We calculated band gap and surface energy for 11 films that contain chlorine with PBE. GPAW was used for all runs. The results are listed below.

```
crystal          crystal structure    film  band gap (eV)  surface energy (J/m²)
BaHCl(100)                  P4/nmm   8.8 Å            3.7                   0.39
PbClF(11-20)              P6_3/mmc   6.4 Å            3.3                   0.27
GaAgSbCl(11-20)                R3m   8.7 Å            1.5                   0.20
Li2ICl(11-20)                 R-3m   6.0 Å            3.5                   0.19
NaCuCl2(11-20)                P3m1   8.1 Å            1.8                   0.15
AgCl(001)                rock salt  14.0 Å            1.0                   0.12
LiCuCl2(11-20)                P3m1   7.8 Å            2.4                   0.10
BiSeCl(001)                   Pnma  11.7 Å            1.7                   0.07
K2PbPCl(100)                  Cmmm   9.8 Å            0.0                   0.06
Cs2WCl6(111)                 Fm-3m  18.3 Å            0.0                   0.06
CuCl(110)              zinc blende   7.7 Å            1.7                  -0.02
```

Crystals with a higher surface energy mostly have a larger band gap as well. Compare GaAgSbCl(11-20) with LiCuCl2(11-20). The surface energy is 0.20 J/m² for GaAgSbCl(11-20) and 0.10 J/m² for LiCuCl2(11-20). The band gap is 1.5 eV for GaAgSbCl(11-20) and 2.4 eV for LiCuCl2(11-20), so GaAgSbCl(11-20) has the smaller band gap despite its higher surface energy. The highest surface energy is found for BaHCl(100), with 0.39 J/m². The lowest is found for CuCl(110), with -0.02 J/m².